This table contains 12 films with (110) faces. Their density of states near the Fermi level and work function were computed with PBEsol in Quantum ESPRESSO.

| crystal | crystal structure | film | DOS within 0.2 eV of the Fermi level (states/eV per atom) | work function (eV) |
|---|---|---|---|---|
| Ti(110) | fcc | 17.2 Å | 1.6 | 3.39 |
| HfTa2C3(110) | I4/mmm | 9.0 Å | 0.2 | 3.43 |
| Zr2CuPt(110) | P4/mmm | 7.0 Å | 1.2 | 3.91 |
| MgAg(110) | CsCl type | 13.9 Å | 0.4 | 4.13 |
| TiIn(110) | P4/mmm | 8.4 Å | 1.2 | 4.15 |
| TiTaSi4(110) | F222 | 4.1 Å | 0.7 | 4.18 |
| MnPd(110) | CsCl type | 13.0 Å | 0.5 | 4.62 |
| BeAlB(110) | half-Heusler | 5.2 Å | 0.3 | 4.67 |
| TaNb3(110) | Fm-3m | 6.9 Å | 1.3 | 4.75 |
| Fe2Ni3Ru(110) | P4/mmm | 7.1 Å | 1.1 | 4.81 |
| Co3Mo2Si10(110) | – | 10 Å, Mo at the surface | 0.5 | 4.89 |
| AlIr(110) | CsCl type | 14.8 Å | 0.3 | 5.08 |

In the present data, the work function and the density of states near the Fermi level are not related in any evident way. The density of states near the Fermi level ranges from 0.2 states/eV per atom for HfTa2C3(110) to 1.6 states/eV per atom for Ti(110). Ti(110) and HfTa2C3(110) are nearly alike in work function (3.39 eV and 3.43 eV) yet differ clearly in density of states near the Fermi level (1.6 states/eV per atom and 0.2 states/eV per atom).